# Calculated change in volume per atom and distance to the site's neighbours for antimony-doped crystals

Let's look at 7 antimony-doped crystals. We use MACE with MACE-MPA-0+D3(BJ) to calculate their change in volume per atom and distance to the site's neighbours, and the table sums them up.

| crystal | crystal structure | defect | change in volume (%) | mean distance to neighbours (Å) |
|---|---|---|---|---|
| ZrHf3Se8 | P2/m | Sb-doped, cell of 24 atoms | -0.5 | 2.950 |
| Ga2SeS | P3m1 | Sb-doped, cell of 48 atoms | 0.2 | 2.610 |
| GaIn3Se4 | P3m1 | Sb-doped, cell of 32 atoms | 0.7 | 2.786 |
| Al4CdP4Se | R3m | Sb-doped, cell of 40 atoms | 0.9 | 2.683 |
| Ga4As3P | P-43m | Sb-doped, cell of 32 atoms | 2.1 | 2.612 |
| GeBi2O5 | Cmc2_1 | Sb-doped, cell of 32 atoms | 2.9 | 1.949 |
| Si3Ge3N8 | R3 | Sb-doped, cell of 28 atoms | 3.2 | 1.990 |

Change in volume per atom and distance to the site's neighbours tend to pull in opposite directions here: a larger change in volume per atom usually comes with a smaller distance to the site's neighbours. Not every pair follows it. Sb-doped Al4CdP4Se has a change in volume per atom of 0.9 % and Sb-doped Ga2SeS one of 0.2 %, but the distance to the site's neighbours of Sb-doped Al4CdP4Se is 2.683 Å, which is larger than the 2.610 Å of Sb-doped Ga2SeS. Group the 4 crystals that contain selenium together, and their mean change in volume per atom comes to 0.3 %. The rest come to 2.7 %. Of all these crystals, Sb-doped ZrHf3Se8 shows the smallest change in volume per atom at -0.5 %, while Sb-doped Si3Ge3N8 reaches 3.2 %, the largest change in volume per atom here.